**Table of volume per atom and density of states near the Fermi level for crystals of space group P-62m**

This exercise uses calculated data for 6 crystals of space group P-62m. The table gives volume per atom and density of states near the Fermi level, obtained with AM05 in SIESTA 5.4.2. Note on the mass column: it comes from the formula alone, not from the calculations.

```
crystal,mean atomic mass (u),volume per atom (Å³),DOS within 0.2 eV of the Fermi level (states/eV per atom)
Cu2Si,51.7,11.8,0.202
InCu5,72.1,12.8,0.298
Pd2Si,80.3,13.9,0.199
TaN,97.5,11.2,0.096
InPd5,107.8,15.3,0.782
InAg5,109.0,17.3,0.275
```

Next we compare the mean atomic mass with the volume per atom. Crystals with a higher mean atomic mass mostly have a larger volume per atom as well. TaN and InCu5 run against this tendency. Although TaN has the higher mean atomic mass (97.5 u, compared with 72.1 u for InCu5), its volume per atom of 11.2 Å³ is smaller than the 12.8 Å³ of InCu5. Of all the crystals, InAg5 has the largest volume per atom, with 17.3 Å³. At the other end stands TaN, with 11.2 Å³. Consider only the 3 crystals that contain indium. Their mean volume per atom comes to 15.1 Å³. The remaining crystals give a mean of 12.3 Å³.